Calculations with r2SCAN in VASP give the volume per atom, density, band gap and effective electron mass of the 8 crystals that contain phosphorus shown in the table.

```
crystal,volume per atom (Å³),density (g/cm³),band gap (eV),electron mass (mₑ)
SiP2O7 (P6_3/m),11.57,2.901,7.02,0.518
Ba3AlPO7 (P6_3mc),17.64,4.566,3.81,0.568
Al3B2As3P2 (R3m),18.24,3.544,0.78,0.275
Ga2CuPSe2 (I-4m2),21.28,5.097,0.56,0.093
GaInP2 (R3m),22.96,4.457,1.08,0.109
AlIn5As5P (Pmm2),26.96,5.167,0.47,0.041
K3P (Fm-3m),30.80,1.998,1.45,0.201
NaSrP (P4/nmm),32.80,2.389,0.70,0.166
```

Ba3AlPO7 has the largest effective electron mass in the table, at 0.568 mₑ, and AlIn5As5P the smallest, at 0.041 mₑ. Crystals with a larger band gap generally have a larger effective electron mass. The tendency does not hold for SiP2O7 and Ba3AlPO7: the band gap of SiP2O7 is larger (7.02 eV against 3.81 eV), while its effective electron mass is smaller (0.518 mₑ against 0.568 mₑ).